Calculated interlayer binding energy, mean nearest-neighbour distance and minimum direct gap of sheets that contain sulfur

For 6 sheets that contain sulfur we calculated the interlayer binding energy, mean nearest-neighbour distance and minimum direct gap with rev-vdW-DF2, using VASP 6.6.1, and collected the results in the table below.

| crystal | form | binding energy of the two layers (J/m²) | mean nearest-neighbour distance (Å) | minimum direct gap (eV) |
|---|---|---|---|---|
| SnBiSbS4 | parallel, S over Sb | 0.274 | 2.784 | 0.6 |
| Ge2Sb2S5 | turned 180°, S over S | 0.182 | 2.686 | 0.7 |
| Bi2S3 | turned 180°, S over Bi | 0.285 | 2.790 | 0.8 |
| GaInS2 | turned 180°, S over In | 0.253 | 2.450 | 1.4 |
| WS2 | parallel, S over a hollow | 0.359 | 2.416 | 1.8 |
| GaS | parallel, S over S | 0.165 | 2.347 | 2.3 |

The mean nearest-neighbour distance and the minimum direct gap mostly move in opposite directions: a larger mean nearest-neighbour distance usually comes with a smaller minimum direct gap. Bi2S3 and SnBiSbS4 are an example where the tendency fails: the mean nearest-neighbour distance of Bi2S3 is larger (2.790 Å against 2.784 Å), and still its minimum direct gap, 0.8 eV, is larger than the 0.6 eV found for SnBiSbS4. GaS has the largest minimum direct gap in the table, at 2.3 eV. The smallest minimum direct gap belongs to SnBiSbS4, at 0.6 eV.